For 8 films that contain germanium, the minimum direct gap and electron affinity were calculated with PBE, using SIESTA 5.4.2, and are listed in the table. Before these calculations, all structures were relaxed with PBEsol.

| crystal | crystal structure | film | minimum direct gap (eV) | electron affinity (eV) |
|---|---|---|---|---|
| HfGeO4(100) | I-4m2 | 3.8 Å | 3.391 | 4.444 |
| TiGeO4(001) | P-42_1m | 5.9 Å | 2.798 | 4.922 |
| Al2Ga2GeO8(001) | C2/m | 15.2 Å | 1.431 | 5.227 |
| SiGe(10-10) | wurtzite | 6.8 Å, H-capped | 1.169 | 3.407 |
| GeSn(110) | zinc blende | 8.6 Å, H-capped | 0.893 | 3.532 |
| CdCu2GeSe4(100) | I-42m | 5.7 Å | 0.792 | 4.255 |
| Ge3Pb(11-20) | P3m1 | 4.2 Å | 0.628 | 4.109 |
| ZrGeO4(100) | Cmmm | 9.8 Å | 0.558 | 6.860 |

Of all entries, ZrGeO4(100) shows the smallest minimum direct gap, 0.558 eV, while HfGeO4(100) shows the largest, 3.391 eV. In this table, the minimum direct gap and the electron affinity show no clear relation to each other. On average, the minimum direct gap is 2.045 eV for the 4 crystals that contain oxygen, and 0.871 eV for the rest.